### Volume per atom, lattice parameter c and density for a set of crystals of space group Pmc2_1 that contain germanium

The volume per atom, lattice parameter c and density of 17 crystals of space group Pmc2_1 that contain germanium were calculated with PET-OMat-S in UPET, and the results are collected in the following table.

| crystal | volume per atom (Å³) | c (Å) | density (g/cm³) |
|---|---|---|---|
| Co4SiGe | 11.123 | 4.9532 | 8.4 |
| Ni4SiGe | 11.434 | 5.0668 | 8.1 |
| Co2SiGe | 12.515 | 5.3528 | 7.3 |
| GaCo4Ge3 | 13.339 | 4.9669 | 8.1 |
| CoPdGe2 | 14.820 | 5.5560 | 8.7 |
| NiIrGe2 | 14.835 | 5.5363 | 11.1 |
| NiPdGe2 | 15.109 | 5.6698 | 8.5 |
| CoAgSiGe | 15.207 | 5.4839 | 7.3 |
| NiPtGe2 | 15.234 | 5.5864 | 10.9 |
| PdPtSiGe | 15.978 | 5.6810 | 10.5 |
| Ta2SiGe | 16.136 | 6.3650 | 11.9 |
| PdIrGe2 | 16.270 | 5.6430 | 11.3 |
| TaVGe4 | 16.410 | 6.4037 | 8.8 |
| ZrNiGe2 | 16.688 | 6.2775 | 7.3 |
| PdPtGe2 | 16.749 | 5.7955 | 11.1 |
| ZrPdGe2 | 18.084 | 6.3585 | 7.9 |
| ZrPtGe2 | 18.347 | 6.4123 | 9.8 |

Volume per atom and lattice parameter c are positively correlated in this set: crystals whose volume per atom is larger mostly have a larger lattice parameter c. One exception concerns PdPtGe2 and Ta2SiGe. The volume per atom is larger for PdPtGe2 (16.749 Å³) than for Ta2SiGe (16.136 Å³), whereas the lattice parameter c is smaller for PdPtGe2 (5.7955 Å) than for Ta2SiGe (6.3650 Å). In the series ZrNiGe2 6.2775 Å, ZrPdGe2 6.3585 Å, ZrPtGe2 6.4123 Å, in which a single element is replaced by those below it in the same group, the lattice parameter c increases at every step.